In this exercise we look at 6 crystals that contain tungsten. Their c-axis product of resistivity and mean free path and bulk modulus were calculated with PBEsol, using VASP 6.6.1, and are listed in the table.

<table>
<tr><th>crystal</th><th>structure</th><th>c-axis product of resistivity and mean free path (×10⁻¹⁶ Ω m²)</th><th>bulk modulus (GPa)</th></tr>
<tr><td>VWN</td><td>R3m</td><td>8.727</td><td>316.4</td></tr>
<tr><td>ZrWN</td><td>P3m1</td><td>12.587</td><td>247.3</td></tr>
<tr><td>NbW2Mo</td><td>P4mm</td><td>8.138</td><td>275.8</td></tr>
<tr><td>Ta2WN3</td><td>P-6</td><td>15.824</td><td>335.8</td></tr>
<tr><td>Ta2VWC2</td><td>P3m1</td><td>12.752</td><td>273.3</td></tr>
<tr><td>Ta3Ru2W</td><td>P4/mmm</td><td>22.160</td><td>270.5</td></tr>
</table>

No clear connection between bulk modulus and c-axis product of resistivity and mean free path appears among the crystals listed. Take Ta2VWC2 (bulk modulus 273.3 GPa, c-axis product of resistivity and mean free path 12.752 ×10⁻¹⁶ Ω m²) and Ta3Ru2W (bulk modulus 270.5 GPa, c-axis product of resistivity and mean free path 22.160 ×10⁻¹⁶ Ω m²): nearly the same bulk modulus, but clearly different c-axis product of resistivity and mean free path. Ta2WN3 has the highest bulk modulus in the table, 335.8 GPa, and ZrWN the lowest, 247.3 GPa.